# Computed values of minimum direct gap and ionisation energy for films with (11-20) faces that contain tellurium

The following table contains the minimum direct gap and ionisation energy of 20 films with (11-20) faces that contain tellurium. All values are calculated, using r2SCAN in the unnamed plane-wave code.

```
crystal              crystal structure                     film  minimum direct gap (eV)  ionisation energy (eV)
GeSn4Te4Se(11-20)                  R3m                    4.3 Å                      1.1                     4.9
Hg2Pb3Te5(11-20)                     –  11 Å, Hg at the surface                      0.9                     5.0
ZnTe(11-20)                     P6_422                    5.0 Å                      1.4                     5.1
GaHgSbTe(11-20)                    R3m                    4.4 Å                      1.7                     5.3
ZnInAsTe(11-20)                    R3m                    8.6 Å                      1.4                     5.3
Li5Ga5Te8Se2(11-20)                  –  11 Å, Se at the surface                      1.1                     5.4
HgCdTe2(11-20)                    P3m1                    9.2 Å                      1.5                     5.5
Sc6TeO12(11-20)                    R-3                    9.2 Å                      3.8                     5.5
Cd2Hg2Te3Se(11-20)                 R3m                    4.6 Å                      1.8                     5.5
Zn4HgTe2Se3(11-20)                 R3m                    8.3 Å                      1.8                     5.6
CdTe(11-20)                   wurtzite                   11.5 Å                      1.9                     5.6
CdHgTeS(11-20)                     R3m                    4.4 Å                      1.9                     5.7
Zn5Te3S2(11-20)                    R3m                    8.2 Å                      2.3                     5.7
Zn5Te4Se(11-20)                    R3m                    4.2 Å                      2.9                     5.7
CdHgTeSe(11-20)                   P3m1                    4.6 Å                      2.1                     5.7
Zn4CdTeSe4(11-20)                  R3m                    8.2 Å                      2.1                     5.7
MgZn2Cd2Te5(11-20)                 R3m                    4.5 Å                      2.7                     5.7
Cd5TeSeS3(11-20)                   R3m                    6.4 Å                      2.0                     5.9
Mg2Zn3TeSe4(11-20)                 R3m                    8.2 Å                      2.6                     6.0
GaBiTeO6(11-20)                   P312                   10.4 Å                      2.7                     7.3
```

A higher ionisation energy generally goes together with a larger minimum direct gap in this table. Comparing Cd5TeSeS3(11-20) with Sc6TeO12(11-20) gives a counterexample. The ionisation energy is higher for Cd5TeSeS3(11-20) (5.9 eV against 5.5 eV), while the minimum direct gap is smaller (2.0 eV against 3.8 eV).